Using SIESTA 5.4.2 with WC, we obtained the electron affinity, ionisation energy, minimum direct gap and mean nearest-neighbour distance of 9 films with (010) faces, listed in the table below.

```
crystal	crystal structure	film	electron affinity (eV)	ionisation energy (eV)	minimum direct gap (eV)	mean nearest-neighbour distance (Å)
La3B3Se2O7(010)	–	8 Å, Se at the surface	3.31	4.958	1.7	1.6608
Cd4PbS5(010)	C2/m	3.9 Å	3.53	5.393	1.9	2.5007
KNa2Cl3(010)	Immm	14.8 Å	1.02	6.173	5.1	2.8550
YScO3(010)	P2_1/m	5.6 Å	0.80	4.218	3.6	2.0639
SnSiO4(010)	Cmmm	6.4 Å	6.27	7.638	1.4	1.8644
LiAg2Br3(010)	Cmmm	8.4 Å	3.90	5.029	2.8	2.7710
Ta3N5(010)	Cmcm	10.2 Å	4.72	6.022	1.3	1.9472
Sn2Sb2Se5(010)	Cm	5.9 Å	3.67	4.721	1.1	2.6742
LaBO3(010)	–	8 Å, O at the surface	2.36	6.159	3.8	1.5779
```

The minimum direct gap spans from 1.1 eV for Sn2Sb2Se5(010) to 5.1 eV for KNa2Cl3(010). In most pairs of crystals, the one with the larger electron affinity has the smaller minimum direct gap. Compare SnSiO4(010) and Sn2Sb2Se5(010): the electron affinity is 6.27 eV for SnSiO4(010) and 3.67 eV for Sn2Sb2Se5(010), while the minimum direct gap is 1.4 eV and 1.1 eV. Against the tendency, the minimum direct gap of SnSiO4(010) is larger.